# Values of defect formation energy and maximum gap near the Fermi level calculated for lithium interstitials

The table lists the defect formation energy and maximum gap near the Fermi level of 8 lithium interstitials, calculated with PBEsol in Quantum ESPRESSO.

```
crystal,crystal structure,defect,defect formation energy (eV),max. gap near the Fermi level (eV)
Mg4ZnO5,R-3m,"Li interstitial, cell of 41 atoms",3.35,3.22
Zr3HfO8,Amm2,"Li interstitial, cell of 25 atoms",1.62,3.73
Sr5CdO6,Pmmm,"Li interstitial, cell of 25 atoms",0.85,1.84
AgP2,P2_1/c,"Li interstitial, cell of 25 atoms",0.42,0.57
AlInAsP,Pmm2,"Li interstitial, cell of 33 atoms",0.21,1.01
Ge3Sn3N8,P-6,"Li interstitial, cell of 29 atoms",-0.49,0.53
MgZn2CdO4,Pm,"Li interstitial, cell of 33 atoms",-0.51,0.67
NaAgO,I4/mmm,"Li interstitial, cell of 37 atoms",-1.11,0.66
```

Ordered by maximum gap near the Fermi level, the crystals fall roughly into the same order of defect formation energy. One departure from this trend concerns the Li interstitial in MgZn2CdO4 and the Li interstitial in AgP2. Although the maximum gap near the Fermi level of the Li interstitial in MgZn2CdO4 is larger (0.67 eV versus 0.57 eV), its defect formation energy is lower (−0.51 eV versus 0.42 eV).

The Li interstitial in NaAgO and the Li interstitial in Ge3Sn3N8 also break the trend: the maximum gap near the Fermi level of the Li interstitial in NaAgO is larger, at 0.66 eV compared with 0.53 eV, yet its defect formation energy is lower, at −1.11 eV compared with −0.49 eV. Among these crystals, the maximum gap near the Fermi level is largest for the Li interstitial in Zr3HfO8 (3.73 eV) and smallest for the Li interstitial in Ge3Sn3N8 (0.53 eV). The defects are neutral, and their energies refer to atoms exchanged with the pure elements.